We calculated gap between filled and empty levels and maximum atomic spin moment for 13 point defects in crystals that contain silicon. The method was WC and the program was GPAW 26.7.0. The results are collected in the table below. The atomic positions and cell shapes had already been relaxed with PBEsol. The present calculations start from those structures.

\begin{tabular}{lrrrr}
\hline
crystal & crystal structure & defect & gap between filled and empty levels (eV) & max. spin moment of an atom (μB) \\
\hline
Si5SnC6 & P3m1 & Si vacancy (site 3 of 5), cell of 47 atoms & 0.00 & 0.06 \\
Ti3SiO8 & P-4m2 & As-doped, cell of 24 atoms & 0.33 & 0.29 \\
TiSiC2 & P3m1 & P-doped, cell of 36 atoms & 0.00 & 0.11 \\
Si2GeN4 & Cc & N vacancy (site 4 of 4), cell of 27 atoms & 0.17 & 0.20 \\
SiO2 & C2 & Si vacancy (site 1 of 3), cell of 23 atoms & 0.33 & 0.45 \\
SiGeO4 & P2\_1 & Ge vacancy, cell of 23 atoms & 1.12 & 0.58 \\
Si3N4 & I-43d & N vacancy, cell of 27 atoms & 0.00 & 0.10 \\
Al2Fe3Si3 & P-1 & Bi-doped, cell of 32 atoms & 0.00 & 0.37 \\
ZnSiO3 & Ibam & 25\% In & 0.03 & 0.15 \\
Li2BeSiO4 & C222\_1 & 12.5\% F & 0.64 & 0.27 \\
Si2N2O & Cmc2\_1 & S-doped, cell of 30 atoms & 0.90 & 0.25 \\
MgSiN2 & I-42d & 25\% Al & 0.00 & 0.08 \\
Si3Ge3N8 & R3 & C-doped, cell of 28 atoms & 0.82 & 0.23 \\
\hline
\end{tabular}

For most crystals here, the maximum atomic spin moment and the gap between filled and empty levels change in the same direction. A larger maximum atomic spin moment usually comes with a larger gap between filled and empty levels. Not every pair fits. Compare Bi-doped Al2Fe3Si3 (maximum atomic spin moment 0.37 μB, gap between filled and empty levels 0.00 eV) with the N vacancy in Si2GeN4 (maximum atomic spin moment 0.20 μB, gap between filled and empty levels 0.17 eV). The maximum atomic spin moment is larger for Bi-doped Al2Fe3Si3, and yet the gap between filled and empty levels is smaller.

Likewise, compare the Si vacancy in SiO2 with S-doped Si2N2O. The maximum atomic spin moment is larger for the Si vacancy in SiO2, at 0.45 μB rather than 0.25 μB. The gap between filled and empty levels does not follow this order. It is smaller for the Si vacancy in SiO2, 0.33 eV against 0.90 eV. Of all the crystals here, the Ge vacancy in SiGeO4 has the largest maximum atomic spin moment, with 0.58 μB. The smallest maximum atomic spin moment is found for the Si vacancy in Si5SnC6, with 0.06 μB. The 6 crystals that contain oxygen have a mean maximum atomic spin moment of 0.33 μB. For the rest, the mean is 0.16 μB.